Crystals that contain silver: minimum optical phonon frequency, elastic constant C13, c-axis product of resistivity and mean free path and Drude plasma energy

For 8 crystals that contain silver, the minimum optical phonon frequency, elastic constant C13, c-axis product of resistivity and mean free path and Drude plasma energy were calculated at the r2SCAN level using the unnamed code. The results are collected in the following table.

```json
[
  {"crystal": "GaCuAg (P3m1)", "min. optical phonon at Γ (cm⁻¹)": 67, "C13 (GPa)": 73.7, "c-axis product of resistivity and mean free path (×10⁻¹⁶ Ω m²)": 9.4, "Drude plasma energy (eV)": 8.640},
  {"crystal": "Ga3Ag2 (P-3m1)", "min. optical phonon at Γ (cm⁻¹)": 44, "C13 (GPa)": 61.5, "c-axis product of resistivity and mean free path (×10⁻¹⁶ Ω m²)": 8.4, "Drude plasma energy (eV)": 7.936},
  {"crystal": "AgAuSn2 (P-3m1)", "min. optical phonon at Γ (cm⁻¹)": 63, "C13 (GPa)": 47.4, "c-axis product of resistivity and mean free path (×10⁻¹⁶ Ω m²)": 14.7, "Drude plasma energy (eV)": 7.129},
  {"crystal": "Cu2AgPt (I-4m2)", "min. optical phonon at Γ (cm⁻¹)": 128, "C13 (GPa)": 148.1, "c-axis product of resistivity and mean free path (×10⁻¹⁶ Ω m²)": 9.4, "Drude plasma energy (eV)": 6.775},
  {"crystal": "YAg2B2C (I4/mmm)", "min. optical phonon at Γ (cm⁻¹)": 56, "C13 (GPa)": 83.2, "c-axis product of resistivity and mean free path (×10⁻¹⁶ Ω m²)": 16.1, "Drude plasma energy (eV)": 4.920},
  {"crystal": "TiCuAg (P3m1)", "min. optical phonon at Γ (cm⁻¹)": 72, "C13 (GPa)": 95.3, "c-axis product of resistivity and mean free path (×10⁻¹⁶ Ω m²)": 14.3, "Drude plasma energy (eV)": 4.580},
  {"crystal": "TiAgIr2 (P4/mmm)", "min. optical phonon at Γ (cm⁻¹)": 91, "C13 (GPa)": 199.3, "c-axis product of resistivity and mean free path (×10⁻¹⁶ Ω m²)": 13.8, "Drude plasma energy (eV)": 4.289},
  {"crystal": "Cu2AgIr (I-4m2)", "min. optical phonon at Γ (cm⁻¹)": 123, "C13 (GPa)": 161.2, "c-axis product of resistivity and mean free path (×10⁻¹⁶ Ω m²)": 27.5, "Drude plasma energy (eV)": 3.062}
]
```

- Crystals with a higher elastic constant C13 tend to have a higher minimum optical phonon frequency as well.
- The trend does not hold for every pair. TiAgIr2 has the higher elastic constant C13 (199.3 GPa against 148.1 GPa), yet its minimum optical phonon frequency is lower than that of Cu2AgPt (91 cm⁻¹ against 128 cm⁻¹).
- The minimum optical phonon frequency ranges from 44 cm⁻¹ for Ga3Ag2 to 128 cm⁻¹ for Cu2AgPt.
- Split the table into the 4 crystals that contain copper and the rest. The mean minimum optical phonon frequency is 98 cm⁻¹ for the first group and 64 cm⁻¹ for the second.